Crystals that contain tantalum: calculated volume per atom, shear modulus and bulk modulus

The following data cover 15 crystals that contain tantalum. For each crystal they give the volume per atom, shear modulus and bulk modulus, calculated with PET-MAD-S 1.6 in UPET 0.3.1.

```
crystal           structure  volume per atom (Å³)  shear modulus (GPa)  bulk modulus (GPa)
TaSbO5               Pmc2_1                  15.5                29.34                  37
ScTaInC                P3m1                  16.7                65.97                 108
BaTaO3     cubic perovskite                  13.6                99.82                 177
Ta3Pd2               I4/mmm                  16.7                48.06                 177
TaAlRu                 Amm2                  15.3                83.53                 196
TaVW2                  Pmmm                  15.8                81.47                 198
TaNbPN                   P1                  13.5               132.86                 222
TaNb2C3                  Cm                  11.6                82.31                 230
TaNbC2                   Cm                  11.2               131.34                 233
TiTaNbC3               P3m1                  10.9               161.11                 237
HfTa2NbN4              Cmmm                  10.9                89.87                 260
Ta3MoC4                Pmmm                  10.9               136.29                 269
TaWO4                  Cmmm                  11.4               123.39                 277
Ta2W2CN3               Fmm2                  10.6               180.21                 283
Ta2W3MoN6              Amm2                  10.3               128.86                 293
```

Ta2W3MoN6 shows the highest bulk modulus in the table, with 293 GPa. TaSbO5 lies at the other end, with 37 GPa. In most cases, a higher bulk modulus goes with a smaller volume per atom. TaWO4 runs against this tendency when compared with TiTaNbC3. Its bulk modulus is higher, with 277 GPa as opposed to 237 GPa. Its volume per atom, however, is larger, with 11.4 Å³ as opposed to 10.9 Å³. A further exception is Ta3Pd2, which has a higher bulk modulus than TaSbO5 (177 GPa against 37 GPa). Its volume per atom, however, is larger, at 16.7 Å³ against 15.5 Å³. Averaged over the 4 crystals that contain nitrogen, the bulk modulus is 264 GPa. For the rest of the table the mean is 194 GPa.